In this example we computed the substitution energy and maximum atomic spin moment of 13 point defects in crystals that contain iron. Every calculation used PBEsol and was run in VASP.

\begin{tabular}{lrrrr}
\hline
crystal & crystal structure & defect & substitution energy (eV) & max. spin moment of an atom (μB) \\
\hline
FeHO2 & Pmn2\_1 & Ga-doped, cell of 32 atoms & -1.2 & 0.984 \\
FeAu7 & I4/mmm & Cu-doped, cell of 32 atoms & -0.9 & 3.078 \\
Fe4CoNi2Pt & P4/mmm & Ga-doped, cell of 32 atoms & -0.6 & 2.574 \\
FeCoNi & I4mm & Pt-doped, cell of 27 atoms & -0.3 & 2.571 \\
GaFe3 & Cu3Au type & Al-doped, −0.75\% biaxial strain in the (001) plane, cell of 32 atoms & -0.1 & 2.301 \\
ZrFe2 & I4\_1/amd & Sc-doped, −1.5\% biaxial strain in the (001) plane, cell of 24 atoms & 0.0 & 1.688 \\
MnFe2NiB2 & Fmm2 & Co-doped, cell of 36 atoms & 0.3 & 2.140 \\
AlFeBi2O6 & R3 & Si-doped, cell of 40 atoms & 0.6 & 3.907 \\
Fe23B6 & Fm-3m & C-doped, cell of 29 atoms & 0.8 & 2.531 \\
FeRh & CsCl type & Ag-doped, cell of 32 atoms & 1.0 & 3.111 \\
AlFe3 & Fm-3m & In-doped, cell of 32 atoms & 1.7 & 2.370 \\
FeNi3 & Cu3Au type & Pb-doped, cell of 32 atoms & 2.1 & 2.863 \\
Fe2CuO4 & spinel & Au-doped, cell of 28 atoms & 2.7 & 1.352 \\
\hline
\end{tabular}

The largest maximum atomic spin moment in the table belonged to Si-doped AlFeBi2O6, with 3.907 μB, and the smallest to Ga-doped FeHO2, with 0.984 μB. In this set of crystals, the maximum atomic spin moment told us little about the substitution energy. We saw no clear pattern between them. With a maximum atomic spin moment of 3.078 μB, Cu-doped FeAu7 was almost level with Ag-doped FeRh at 3.111 μB. The substitution energy, however, was −0.9 eV for Cu-doped FeAu7 and 1.0 eV for Ag-doped FeRh.